### Elastic constant C11 and mean nearest-neighbour distance of crystals of space group R-3m

Calculated values of the elastic constant C11 and mean nearest-neighbour distance follow for 16 crystals of space group R-3m. The method is PET-OMat-S, and the program is UPET.

```
crystal,C11 (GPa),mean nearest-neighbour distance (Å)
CdPb3Se2S2,68.66,2.9659
Al8Ge5B,83.29,2.4766
GaAuTe2,87.75,2.9176
LaMg2Pd9,174.65,2.7581
Cu6Au,206.08,2.5506
Co3Pt2Si10,215.36,2.3399
Fe4Ni3,240.40,2.5007
NiW,259.84,2.6705
Nb2Ni3Ag,279.88,2.5947
TiPtN2,283.79,2.1522
CoNi6Pt,320.77,2.4010
NbMoN2,334.86,2.1848
VMn4Cr2W,353.37,2.4367
TaVB2,424.32,2.1982
TaNb4C5,491.30,2.2407
ZrSi5N8,541.22,1.8540
```

Highest value of mean nearest-neighbour distance: CdPb3Se2S2, 2.9659 Å. Lowest value: ZrSi5N8, 1.8540 Å. A larger mean nearest-neighbour distance generally goes with a lower elastic constant C11.

An exception: NiW, with a larger mean nearest-neighbour distance than Al8Ge5B (2.6705 Å against 2.4766 Å), has an elastic constant C11 of 259.84 GPa, which is higher than the 83.29 GPa of Al8Ge5B. Another counterexample: the mean nearest-neighbour distance is larger for Nb2Ni3Ag (2.5947 Å) than for Co3Pt2Si10 (2.3399 Å), whereas the elastic constant C11 is higher for Nb2Ni3Ag (279.88 GPa) than for Co3Pt2Si10 (215.36 GPa). For Al8Ge5B, the mean nearest-neighbour distance is 2.4766 Å and the elastic constant C11 is 83.29 GPa. For VMn4Cr2W, these are 2.4367 Å and 353.37 GPa. The mean nearest-neighbour distance is nearly the same, the elastic constant C11 clearly is not.